**Crystals that contain hafnium: minimum direct gaps**

Calculations with vdW-DF-cx in SIESTA gave the minimum direct gaps shown here. The set covers 7 crystals that contain hafnium. Before these calculations, the geometries were relaxed with r2SCAN. The mean atomic mass was not computed in these runs. It is set by the composition.

\begin{tabular}{lrr}
\hline
crystal & minimum direct gap (eV) & mean atomic mass (u) \\
\hline
Sr2HfTiO6 (Amm2) & 2.88 & 50 \\
HfO2 (P2\_1/c) & 4.08 & 70 \\
Hf4ZnCdO10 (Amm2) & 3.74 & 66 \\
BaHf2SnO6 (Pmm2) & 3.22 & 71 \\
SrHfO3 (P6\_3/mmc) & 3.66 & 63 \\
HfSiO4 (P2) & 4.91 & 45 \\
Ba2HfTiO6 (P4/mmm) & 2.02 & 60 \\
\hline
\end{tabular}

The minimum direct gap spans from 2.02 eV for Ba2HfTiO6 to 4.91 eV for HfSiO4. The mean atomic mass gives no useful guide to the minimum direct gap for these crystals.